For 12 films with (010) faces, the mean nearest-neighbour distance and surface energy were calculated with PET-OMat-S in UPET, and the results are collected below.

<table>
<tr><th>crystal</th><th>crystal structure</th><th>film</th><th>mean nearest-neighbour distance (Å)</th><th>surface energy (J/m²)</th></tr>
<tr><td>WMoC(010)</td><td>P2_12_12</td><td>10.5 Å</td><td>2.088</td><td>2.96</td></tr>
<tr><td>FeNiB2(010)</td><td>Amm2</td><td>7.1 Å</td><td>1.931</td><td>2.85</td></tr>
<tr><td>ZrHfNiP(010)</td><td>P2_1/m</td><td>3.6 Å</td><td>2.440</td><td>2.03</td></tr>
<tr><td>TaAl(010)</td><td>Cmmm</td><td>19.0 Å</td><td>2.807</td><td>1.87</td></tr>
<tr><td>Ni2SiGe(010)</td><td>Pmc2_1</td><td>17.2 Å</td><td>2.310</td><td>1.80</td></tr>
<tr><td>CoNiGe2(010)</td><td>Pmc2_1</td><td>6.0 Å</td><td>2.303</td><td>1.77</td></tr>
<tr><td>TaNbP4(010)</td><td>Cm</td><td>9.9 Å</td><td>2.429</td><td>1.68</td></tr>
<tr><td>Si4GeC(010)</td><td>Imm2</td><td>7.2 Å</td><td>2.138</td><td>1.11</td></tr>
<tr><td>AlGa3PN3(010)</td><td>Cm</td><td>5.0 Å</td><td>1.945</td><td>0.99</td></tr>
<tr><td>Si3Ge4C(010)</td><td>Cm</td><td>3.8 Å</td><td>2.111</td><td>0.67</td></tr>
<tr><td>InMoO4(010)</td><td>Cmmm</td><td>6.8 Å</td><td>2.018</td><td>0.50</td></tr>
<tr><td>SnPb4TeSe4(010)</td><td>R3m</td><td>8.7 Å</td><td>2.890</td><td>0.21</td></tr>
</table>

Knowing the surface energy of one of these crystals tells us little about its mean nearest-neighbour distance. Among these crystals, SnPb4TeSe4(010) has the lowest surface energy, 0.21 J/m², and WMoC(010) the highest, 2.96 J/m². The mean surface energy is 2.11 J/m² for the 4 crystals that contain nickel and 1.25 J/m² for those that do not.